Crystals that contain chromium compared by maximum atomic spin moment and Fermi velocity

We calculated the maximum atomic spin moment and Fermi velocity of 9 crystals that contain chromium with AM05, using Quantum ESPRESSO, and list them in the table. Before these calculations, the structures were relaxed with PBEsol, which is not the method used for the values themselves. The mean atomic mass listed here follows from the formula and is not an outcome of the calculations.

| crystal | max. spin moment of an atom (μB) | mean atomic mass (u) | mean Fermi velocity (×10⁵ m/s) |
|---|---|---|---|
| CrNiTe2 (P-3m1) | 2.74 | 91.47 | 3.88 |
| CrFeTe2 (P-3m1) | 2.88 | 90.76 | 3.69 |
| HfCrSb2 (P-3m1) | 2.68 | 118.50 | 3.48 |
| MnCrTe2 (P-3m1) | 3.60 | 90.53 | 3.20 |
| CrCoTe2 (P-3m1) | 3.05 | 91.53 | 2.80 |
| MgCrO2 (P4/mmm) | 1.51 | 27.07 | 2.79 |
| TiCrSb2 (P-3m1) | 2.38 | 85.85 | 2.27 |
| CrCo2Si (Heusler) | 1.83 | 49.49 | 1.72 |
| CrGaCo2 (Heusler) | 1.40 | 59.90 | 1.23 |

On the whole, the maximum atomic spin moment is larger where the Fermi velocity is higher, although the rule is not strict. One exception is CrNiTe2, which has a higher Fermi velocity than MnCrTe2 (3.88 ×10⁵ m/s against 3.20 ×10⁵ m/s) but a smaller maximum atomic spin moment (2.74 μB against 3.60 μB). The comparison of CrCoTe2 with MgCrO2 shows that a similar Fermi velocity (2.80 ×10⁵ m/s and 2.79 ×10⁵ m/s) does not imply a similar maximum atomic spin moment (3.05 μB and 1.51 μB).